**Calculated formation energy and maximum zone-centre phonon frequency without LO shift for crystals of space group I-4**

For 10 crystals of space group I-4 the formation energy and maximum zone-centre phonon frequency without LO shift were computed with PET-OMat-S, using UPET, and the results are listed below. The mean atomic mass is listed for reference. It is fixed by the formula rather than computed.

```
crystal     formation energy (eV/atom)  mean atomic mass (u)  max. phonon at Γ, no LO shift (cm⁻¹)
Si2GeSnN4                        −0.27                 37.94                                 923.6
MgSi2GeN4                        −0.69                 26.14                                 869.8
Mg2SiSnN4                        −0.78                 31.43                                 745.1
BeAg2SnS4                        −0.45                 58.96                                 492.0
MgSi2GeP4                        −0.16                 34.63                                 463.2
MgSi2GeAs4                       −0.05                 56.60                                 367.5
GaCuHg2S4                        −0.35                 82.84                                 316.1
LiIn2AgTe4                       −0.47                106.86                                 292.1
Ag2SnPbSe4                       −0.28                107.19                                 199.9
BaFeSnTe4                        −0.45                117.47                                 196.7
```

In most cases, a crystal whose maximum zone-centre phonon frequency without LO shift is higher has a mean atomic mass that is lower. Si2GeSnN4 goes against this. Its maximum zone-centre phonon frequency without LO shift is higher than that of Mg2SiSnN4 (923.6 cm⁻¹ against 745.1 cm⁻¹), yet its mean atomic mass is higher (37.94 u against 31.43 u).

The series MgSi2GeN4 869.8 cm⁻¹, MgSi2GeP4 463.2 cm⁻¹, MgSi2GeAs4 367.5 cm⁻¹ changes one element down a group, and the maximum zone-centre phonon frequency without LO shift decreases each time. Si2GeSnN4 has the highest maximum zone-centre phonon frequency without LO shift, at 923.6 cm⁻¹, while BaFeSnTe4 has the lowest, at 196.7 cm⁻¹. Among the crystals, 3 contain nitrogen. Their average maximum zone-centre phonon frequency without LO shift is 846.2 cm⁻¹, against 332.5 cm⁻¹ for the rest of the table.